### Crystals that contain tantalum: minimum optical phonon frequency, Young's modulus and bulk modulus from calculations

Let's start with the table. It holds the minimum optical phonon frequency, Young's modulus and bulk modulus of 9 crystals that contain tantalum, all computed with PET-OMat-S in UPET 0.3.1.

| crystal | structure | min. optical phonon at Γ (cm⁻¹) | Young's modulus (GPa) | bulk modulus (GPa) |
|---|---|---|---|---|
| Ta3WN4 | P2/m | 75.5 | 522 | 343 |
| Ta2Nb3V2C7 | R3m | 67.2 | 443 | 289 |
| Hf3TaC4 | R-3m | 90.3 | 441 | 249 |
| Ta2FeBiO8 | Cm | 53.3 | 170 | 165 |
| Ta3NbN4O4 | Cm | 73.6 | 184 | 221 |
| TaSi2SnC2 | P3m1 | 67.5 | 112 | 159 |
| TaNb3P4 | Cmmm | -158.8 | 198 | 179 |
| TaPt | P4/nmm | 103.9 | 218 | 226 |
| LiScTa | P6_3/mmc | 85.3 | 75 | 68 |

The bulk modulus spans from 68 GPa for LiScTa up to 343 GPa for Ta3WN4. If you sort by bulk modulus, the Young's modulus tends to climb along with it. It is a tendency, not a strict rule. Not every pair fits. For Ta3NbN4O4 the bulk modulus is 221 GPa and for TaNb3P4 it is 179 GPa, so Ta3NbN4O4 is ahead there. Its Young's modulus, however, is lower: 184 GPa for Ta3NbN4O4, 198 GPa for TaNb3P4. Look at the signs first. Imaginary phonon frequencies get printed as negative numbers, so a minus sign in this table means the crystal isn't stable in this arrangement.